Table of change in volume per atom and distance to the site's neighbours, point defects in crystals that contain silver

Calculations with PBEsol in VASP 6.6.1 were carried out for 8 point defects in crystals that contain silver. The table gives the resulting change in volume per atom and distance to the site's neighbours.

| crystal | crystal structure | defect | change in volume (%) | mean distance to neighbours (Å) |
|---|---|---|---|---|
| Ag | fcc | 12.5% Pt | -1.837 | 2.85 |
| Ag2Te | P2_1/c | 12.5% Pb | 6.780 | 3.19 |
| AgHgAsS3 | Cc | 25% Li | -4.338 | 2.49 |
| AgO | P4_2/mmc | 25% Li | -8.767 | 2.02 |
| Al3Cu3AgPt5 | P2/m | 10% Au | 0.776 | 2.73 |
| TiAg3 | Cu3Au type | 12.5% Hf | 0.838 | 2.90 |
| Ag2O | CdI2 type | Cd-doped, cell of 27 atoms | 0.782 | 2.24 |
| AgPTeS | Cc | 25% As | -3.527 | 2.37 |

In most cases, a crystal with a larger distance to the site's neighbours also has a larger change in volume per atom. The tendency does not hold for Ag with 12.5% Pt and Cd-doped Ag2O. Although the distance to the site's neighbours of Ag with 12.5% Pt is larger (2.85 Å, compared with 2.24 Å), its change in volume per atom of -1.837 % is smaller than the 0.782 % of Cd-doped Ag2O.